The table below gives the lattice parameter a and band gap of 14 crystals of space group I-42m, all calculated with rev-vdW-DF2 in VASP 6.6.1.

```
crystal,a (Å),band gap (eV)
CdAg2GeTe4,6.3866,0.0
Cu2HgPbTe4,6.3087,0.0
Cu2HgSnTe4,6.2846,0.0
Li2AlGaI8,6.2253,0.0
CdCu2GeTe4,6.2074,0.0
AlPO4,5.4554,4.6
Cu2WS4,5.4166,1.4
TiZnCu2S4,5.3689,0.6
ZnCu2GeS4,5.3166,0.3
ZnGa2S4,5.1927,1.9
SiGe3S8,4.8996,0.9
Si3GeS8,4.8079,1.1
WSi2GeO8,4.4440,1.2
Si3GeO8,4.0930,3.7
```

In most cases a larger lattice parameter a goes with a smaller band gap, although there are exceptions. The trend breaks down for AlPO4 and SiGe3S8. Although AlPO4 has the larger lattice parameter a of the two (5.4554 Å and 4.8996 Å), its band gap is larger than that of SiGe3S8 (4.6 eV and 0.9 eV). The lattice parameter a hardly differs between AlPO4 (5.4554 Å) and Cu2WS4 (5.4166 Å), whereas the band gap does: 4.6 eV for AlPO4, 1.4 eV for Cu2WS4.